Calculations with PBEsol in Quantum ESPRESSO 7.5 give the density and net spin moment per atom of 11 crystals that contain iron, collected in the table below.

| crystal | structure | density (g/cm³) | net moment per atom (μB) |
|---|---|---|---|
| Mn2Fe2N | Cmmm | 7.8 | 1.589 |
| Fe3Ni2 | R-3m | 8.6 | 1.851 |
| NbFe3 | Fm-3m | 8.8 | 1.284 |
| MnFePt2 | P4/mmm | 15.3 | 1.688 |
| FeCoPt | Imm2 | 13.8 | 1.602 |
| FeNiPdPt | Pmm2 | 13.2 | 1.166 |
| MnFe2Pt | P-6m2 | 11.6 | 2.217 |
| Li3Fe3PdO8 | R-3m | 4.8 | 0.974 |
| FeCo3Ni3Pd2 | P31m | 9.9 | 1.180 |
| Fe2CoPd | Cmmm | 9.5 | 1.856 |
| Fe2CoRh | Heusler | 9.4 | 2.157 |

MnFe2Pt tops the list for net spin moment per atom with 2.217 μB, while Li3Fe3PdO8 comes last with 0.974 μB. Set side by side, the net spin moments per atom and densities in the table do not follow each other in any obvious way. Mn2Fe2N and FeCoPt have nearly the same net spin moment per atom, 1.589 μB and 1.602 μB, but clearly different densities: 7.8 g/cm³ and 13.8 g/cm³.